For this table I ran SevenNet 0.13.0 with SevenNet-0 on 16 crystals of 5 elements and took their Debye temperature and Young's modulus from the output.

| crystal | structure | elastic Debye temperature (K) | Young's modulus (GPa) |
|---|---|---|---|
| Mg4SiGeSn2N8 | P1 | 561.29 | 178 |
| Sc6Al3Ga2BN12 | P31m | 555.25 | 148 |
| Zr2Hf2TiAlN6 | C2 | 550.16 | 308 |
| Sc2AlGa3In2O12 | R3 | 515.53 | 176 |
| YScAlInO6 | R3 | 506.79 | 157 |
| BaNaHfNbO6 | F-43m | 494.55 | 209 |
| Ba2ZrHfSO5 | Imma | 434.29 | 187 |
| Sc2Al3InCu3O12 | Cm | 416.17 | 101 |
| Mg2In2CdSiO8 | Cm | 411.68 | 114 |
| MgSi2Ge2Sn3N8 | P1 | 406.43 | 117 |
| LaScAlBiO6 | R3 | 371.41 | 119 |
| NaLiH4Cl2O2 | Cmcm | 342.76 | 26 |
| Al6Co2Pt2RhRu | I4mm | 307.54 | 119 |
| Rb2PbSeSO6 | R-3m | 179.12 | 25 |
| Rb2ZnSeSO6 | R-3m | 177.70 | 21 |
| Zn3Cd6HgTe8Se2 | C2 | 142.36 | 29 |

There is a loose tendency for crystals with a higher Young's modulus to have a higher Debye temperature too. BaNaHfNbO6 and Sc6Al3Ga2BN12 don't fit the trend. Although BaNaHfNbO6 has the higher Young's modulus (209 GPa versus 148 GPa), its Debye temperature is lower: 494.55 K against 555.25 K.

Whether all these crystals can be made is not something these calculations reveal, and some of them exist only on paper.